None of the values below were measured. The mean nearest-neighbour distance, Fermi velocity and density of states near the Fermi level of these 6 crystals that contain phosphorus were calculated with PBEsol in Quantum ESPRESSO 7.5.

```
crystal,mean nearest-neighbour distance (Å),mean Fermi velocity (×10⁵ m/s),DOS within 0.2 eV of the Fermi level (states/eV per atom)
SnP (rock salt),2.76,14.1,0.316
SnP (I4mm),2.62,13.6,0.248
Pb2PH (P3m1),2.54,6.1,0.257
Zr2PC (P4/mmm),2.48,7.1,0.323
Ru2P (antifluorite),2.38,5.0,1.216
Co2PBr (P-6m2),2.32,2.1,0.510
```

By and large, the larger the mean nearest-neighbour distance, the higher the Fermi velocity. Not every pair fits. With a mean nearest-neighbour distance of 2.54 Å, Pb2PH is ahead of Zr2PC at 2.48 Å, but its Fermi velocity of 6.1 ×10⁵ m/s is lower than the 7.1 ×10⁵ m/s of Zr2PC. Looking at mean nearest-neighbour distance alone, SnP (rock salt) leads with 2.76 Å, and Co2PBr trails with 2.32 Å.